## Lattice parameter a, band gap and density, crystals of space group P3m1 that contain antimony

Lattice parameter a, band gap and density of 11 crystals of space group P3m1 that contain antimony, from r2SCAN+D3(BJ)-ATM calculations in the unnamed plane-wave code. The mean atomic mass is not a calculated result. It follows from the formula.

| crystal | a (Å) | mean atomic mass (u) | band gap (eV) | density (g/cm³) |
|---|---|---|---|---|
| Al3Sb2As | 4.22 | 66.6 | 0.72 | 4.1 |
| Al2GaSb3 | 4.34 | 81.5 | 0.93 | 4.7 |
| Ga3Sb2As | 4.20 | 87.9 | 0.00 | 5.5 |
| Al2SbAs | 4.18 | 62.7 | 1.03 | 4.0 |
| Ga2SbAs | 4.16 | 84.0 | 0.00 | 5.5 |
| In3Sb2As | 4.50 | 110.5 | 0.00 | 5.6 |
| B3Sb2As | 3.58 | 58.5 | 0.53 | 5.9 |
| AlInSbAs | 4.31 | 84.6 | 0.40 | 4.9 |
| Ga2BSbAs2 | 3.89 | 70.3 | 1.03 | 5.6 |
| Al2InSbP2 | 4.12 | 58.7 | 1.03 | 3.9 |
| GaAlSb2 | 4.32 | 85.1 | 0.56 | 4.9 |

Where mean atomic mass is higher, band gap is mostly smaller. For Ga2BSbAs2 the mean atomic mass is higher than for B3Sb2As (70.3 u, 58.5 u), but the band gap is larger (1.03 eV, 0.53 eV). The same holds for GaAlSb2 against Ga2SbAs, where the mean atomic mass is higher for GaAlSb2 (85.1 u against 84.0 u) while the band gap is larger (0.56 eV against 0.00 eV). B3Sb2As 0.53 eV, Al3Sb2As 0.72 eV, Ga3Sb2As 0.00 eV, In3Sb2As 0.00 eV: only one element changes, down a group, and band gap does not move one way only. B3Sb2As and Al2InSbP2 have nearly the same mean atomic mass (58.5 u, 58.7 u) but clearly different band gap (0.53 eV, 1.03 eV). 6 crystals contain aluminium. Their mean band gap is 0.78 eV, that of the others 0.31 eV.